# Computed mean nearest-neighbour distance and Fermi velocity for a set of crystals that contain copper

The table lists the mean nearest-neighbour distance and Fermi velocity of 12 crystals that contain copper, which I calculated with r2SCAN in the unnamed plane-wave code. The mean atomic mass is taken from the formula and is not an output of the calculations.

```
crystal              mean atomic mass (u)  mean nearest-neighbour distance (Å)  mean Fermi velocity (×10⁵ m/s)
AlCu2W (P4/mmm)                        84                               2.5491                            7.36
Ta2CoCu (P4/mmm)                      121                               2.7061                            4.21
Cu2O (antifluorite)                    48                               2.2049                            1.08
ZnCu2Ag (Heusler)                      75                               2.5974                           12.90
Ta2CuRu (P4mm)                        132                               2.6515                            4.23
CuPt (Pmmn)                           129                               2.5628                            3.90
CuBi (NiAs type)                      136                               2.7054                            8.79
Al2CuRh (C2/m)                         55                               2.5636                            7.36
LaInCu2 (Heusler)                      95                               2.9675                            5.87
Hf2CuPt (P4/mmm)                      154                               2.8177                            3.78
TiAlCuPt (F-43m)                       83                               2.6470                            2.75
InNiCu2 (F-43m)                        75                               2.5888                            8.59
```

The Fermi velocity ranges from 1.08 ×10⁵ m/s for Cu2O to 12.90 ×10⁵ m/s for ZnCu2Ag. The mean atomic mass and the Fermi velocity do not appear to be related in any clear way here. Averaged over the 3 crystals that contain platinum, the Fermi velocity is 3.48 ×10⁵ m/s, against 6.71 ×10⁵ m/s for the rest.